Calculations with PBE, run in VASP 6.6.1, provide the longitudinal speed of sound and transverse speed of sound of the 14 crystals that contain phosphorus below. The mean atomic mass listed here derives from the formula and needs no calculation.

| crystal | structure | longitudinal speed of sound (km/s) | mean atomic mass (u) | transverse speed of sound (km/s) |
|---|---|---|---|---|
| MgCuP | Pnma | 6.0 | 40 | 3.305 |
| Li5InP | P4/mmm | 4.6 | 26 | 2.656 |
| TaNbP2 | P-6m2 | 6.4 | 84 | 3.715 |
| In4Sb2AsP | Pm | 3.7 | 101 | 2.003 |
| Li2AsPSe4 | P1 | 3.1 | 54 | 1.851 |
| AlGaPN | P222_1 | 7.2 | 35 | 4.124 |
| NaLaPI | P4/mmm | 4.1 | 80 | 2.318 |
| NbVP2 | Imm2 | 7.5 | 51 | 4.322 |
| Al2Ga2Sb2AsP | Pm | 4.8 | 68 | 2.760 |
| Mn4P | Pm-3m | 4.8 | 50 | 2.521 |
| AlGaBiP | Pmm2 | 4.2 | 84 | 2.361 |
| AlB2P3 | Imm2 | 9.6 | 24 | 5.877 |
| NbP | I4_1md | 7.2 | 62 | 4.054 |
| Mo2AsP | Pmn2_1 | 6.3 | 74 | 3.497 |

As a rule, the transverse speed of sound is higher where the longitudinal speed of sound is higher, with some exceptions. Against the trend, the transverse speed of sound of Mn4P is lower than that of Li5InP, 2.521 km/s against 2.656 km/s, although its longitudinal speed of sound is higher, 4.8 km/s against 4.6 km/s. The mean longitudinal speed of sound is 7.0 km/s for the 3 crystals that contain niobium and 5.3 km/s for all other entries. Of all entries, AlB2P3 has the highest longitudinal speed of sound (9.6 km/s) and Li2AsPSe4 the lowest longitudinal speed of sound (3.1 km/s).